**Calculated formation energy, net spin moment per atom and volume per atom for crystals of space group Immm**

Below, the table shows the formation energy, net spin moment per atom and volume per atom of 8 crystals of space group Immm, as we calculate them with PBE in VASP. The mean atomic mass does not come from the calculations. It follows directly from the chemical formula.

| crystal | formation energy (eV/atom) | mean atomic mass (u) | net moment per atom (μB) | volume per atom (Å³) |
|---|---|---|---|---|
| Ti6Al16Fe7 | -0.374 | 38.27 | 0.13 | 14.3 |
| Y3Mn4Si4 | -0.515 | 54.44 | 0.00 | 17.0 |
| Sr3Fe4Pb4 | 0.093 | 119.55 | 1.05 | 25.7 |
| CrReO4 | -1.716 | 50.37 | 0.01 | 10.5 |
| Ca3Mn2FeGe6 | -0.292 | 60.14 | 0.34 | 18.2 |
| Sc3Fe4Ge4 | -0.507 | 58.98 | 0.00 | 15.7 |
| HfFeSi2 | -0.685 | 72.63 | 0.00 | 14.0 |
| Y3Ni2Rh2Ge4 | -0.790 | 80.04 | 0.00 | 18.4 |

Most crystals follow one pattern here: the larger the net spin moment per atom, the higher the formation energy. Compared with Y3Mn4Si4, CrReO4 goes against the trend. It has a larger net spin moment per atom, 0.01 μB instead of 0.00 μB, and still its formation energy of -1.716 eV/atom is lower than the -0.515 eV/atom of Y3Mn4Si4. PBE usually gives volumes slightly larger than measured, and so densities slightly too low.